The table lists the lattice parameter c, mean nearest-neighbour distance and band gap of 8 crystals of space group R3 that contain sulfur, which we calculate with PBE in SIESTA 5.4.2.

\begin{tabular}{lrrr}
\hline
crystal & c (Å) & mean nearest-neighbour distance (Å) & band gap (eV) \\
\hline
MgTiSb2S6 & 17.399 & 2.51 & 0.8 \\
Mg2TiGeS6 & 17.328 & 2.44 & 0.2 \\
TiZnSb2S6 & 17.186 & 2.44 & 0.8 \\
LuAl2GaS6 & 16.985 & 2.43 & 1.8 \\
Li2TaNbS6 & 16.942 & 2.37 & 0.8 \\
Na2TaNbS6 & 16.841 & 2.41 & 0.9 \\
KLiTa2S6 & 16.836 & 2.42 & 0.9 \\
ScAl2GaS6 & 16.835 & 2.42 & 1.7 \\
\hline
\end{tabular}

The largest value of the lattice parameter c belongs to MgTiSb2S6 (17.399 Å) and the smallest to ScAl2GaS6 (16.835 Å). Sorting by lattice parameter c, we find that the mean nearest-neighbour distance mostly rises along with it. A comparison of Li2TaNbS6 and ScAl2GaS6 runs against this tendency. Li2TaNbS6 has the larger lattice parameter c of the two (16.942 Å against 16.835 Å), while its mean nearest-neighbour distance (2.37 Å) is smaller than that of ScAl2GaS6 (2.42 Å). The 3 crystals that contain titanium have a mean lattice parameter c of 17.304 Å, and the others have one of 16.888 Å.